Computed band gap and lattice parameter a, crystals of space group Pc that contain oxygen

Calculated values of band gap and lattice parameter a follow for 14 crystals of space group Pc that contain oxygen. Method: PBEsol. Program: unnamed code.

| crystal | band gap (eV) | a (Å) |
|---|---|---|
| Y3InO6 | 3.6 | 5.66 |
| TiNbO4 | 0.0 | 5.57 |
| YIn3O6 | 1.8 | 5.56 |
| WMoO4 | 0.0 | 5.55 |
| TiVO4 | 0.0 | 5.41 |
| SnSiO4 | 2.8 | 5.25 |
| ZrSnO4 | 3.0 | 5.15 |
| GeSnO4 | 2.6 | 5.15 |
| ZrWO4 | 0.0 | 5.03 |
| ZrTiO4 | 2.9 | 4.95 |
| HfTiO4 | 2.9 | 4.93 |
| ZrVO4 | 0.0 | 4.93 |
| HfVO4 | 0.0 | 4.89 |
| TaAlO4 | 3.2 | 4.76 |

Knowing the lattice parameter a of a crystal in this table says little about its band gap.